We consider here 8 crystals of four elements, whose effective electron mass and density were computed with r2SCAN in VASP and are listed in the table that follows.

| crystal | structure | electron mass (mₑ) | density (g/cm³) |
|---|---|---|---|
| BaSrTi2O6 | I4mm | 0.64 | 5.55 |
| Cs2Rb2Br2O | I4/mmm | 0.43 | 3.54 |
| Ca2TaAlO6 | P4/mmm | 0.42 | 5.51 |
| BaHfSO2 | P4/mmm | 0.42 | 7.03 |
| Ca2ScSbO6 | P4/mmm | 0.38 | 4.46 |
| Mg3Be3Cd2S8 | Cmm2 | 0.28 | 3.04 |
| BaSn2PbO6 | P4/mmm | 0.25 | 8.12 |
| MgCdGe2As4 | P222_1 | 0.06 | 4.84 |

The density ranges from 3.04 g/cm³ for Mg3Be3Cd2S8 to 8.12 g/cm³ for BaSn2PbO6. No evident connection between the effective electron mass and the density emerges from these values. A mean density of 6.90 g/cm³ is found for the 3 crystals that contain barium, and one of 4.28 g/cm³ for the remaining crystals.